How crystals of space group Pmn2_1 that contain copper compare in volume per atom and shear modulus

What follows are the calculated volume per atom and shear modulus of 7 crystals of space group Pmn2_1 that contain copper. The method was PET-OMat-S, and the program was UPET 0.3.1.

| crystal | volume per atom (Å³) | shear modulus (GPa) |
|---|---|---|
| CuAgAs2Te2 | 27.5 | 14.15 |
| CuAgAs2Se2 | 24.1 | 14.17 |
| CuAgAs2S2 | 21.8 | 17.57 |
| Mg2Cu2SnSb | 20.1 | 33.46 |
| NiCuSi2 | 12.9 | 38.81 |
| TiAl2Cu | 14.9 | 56.22 |
| Co2NiCuPt2 | 12.8 | 82.73 |

At the top of the volume per atom scale sits CuAgAs2Te2, with 27.5 Å³. At the bottom sits Co2NiCuPt2, with 12.8 Å³. Crystals with a larger volume per atom tend to have a lower shear modulus.

TiAl2Cu and NiCuSi2 go against this tendency. TiAl2Cu has the larger volume per atom, 14.9 Å³ against 12.9 Å³. Yet its shear modulus is higher, 56.22 GPa against 38.81 GPa. A similar volume per atom does not guarantee a similar shear modulus. NiCuSi2 and Co2NiCuPt2 show this, with volume per atom values of 12.9 Å³ and 12.8 Å³ but shear modulus values of 38.81 GPa and 82.73 GPa. Crystals that contain silver number 3 here. They have a mean volume per atom of 24.5 Å³, while the others have one of 15.2 Å³. The series CuAgAs2S2 21.8 Å³, CuAgAs2Se2 24.1 Å³, CuAgAs2Te2 27.5 Å³ swaps one element for the next one down its group. Each swap raises the volume per atom.